**Calculated substitution energy and density of states near the Fermi level for point defects in crystals that contain zirconium**

Listed below are substitution energy and density of states near the Fermi level of 11 point defects in crystals that contain zirconium. All values were calculated with PBEsol using VASP 6.6.1.

| crystal | crystal structure | defect | substitution energy (eV) | DOS within 0.4 eV of the Fermi level (states/eV per atom) |
|---|---|---|---|---|
| Zr2TaNbN4 | Pmm2 | Pb-doped, cell of 32 atoms | 6.4 | 0.341 |
| Zr3O | R-3c | B-doped, cell of 32 atoms | 5.5 | 0.696 |
| Zr3CN2 | I4/mmm | Cl-doped, cell of 30 atoms | 3.3 | 0.272 |
| ZrTiAs2 | P-6m2 | Sn-doped, cell of 32 atoms | 1.8 | 0.445 |
| ZrHf3C2N2 | P4mm | P-doped, cell of 32 atoms | 1.5 | 0.234 |
| Zr2Ti2Si3Ge | Pm | Sb-doped, cell of 32 atoms | 1.4 | 0.454 |
| ZrGa3 | I4/mmm | Ta-doped, cell of 36 atoms | 1.2 | 0.278 |
| ZrAl2 | P6_3/mmc | In-doped, cell of 36 atoms | 0.7 | 0.380 |
| Zr2As3Se | P4mm | Cl-doped, cell of 24 atoms | 0.5 | 0.280 |
| Zr4Al2CN | P-3m1 | P-doped, cell of 32 atoms | 0.2 | 0.391 |
| Zr2W2C3 | R3m | V-doped, cell of 28 atoms | −0.5 | 0.392 |

The highest density of states near the Fermi level is that of B-doped Zr3O, at 0.696 states/eV per atom, and the lowest is that of P-doped ZrHf3C2N2, at 0.234 states/eV per atom. Substitution energy and density of states near the Fermi level show no clear relation in this table. The defects are neutral, and their energies are for atoms exchanged with the pure elements.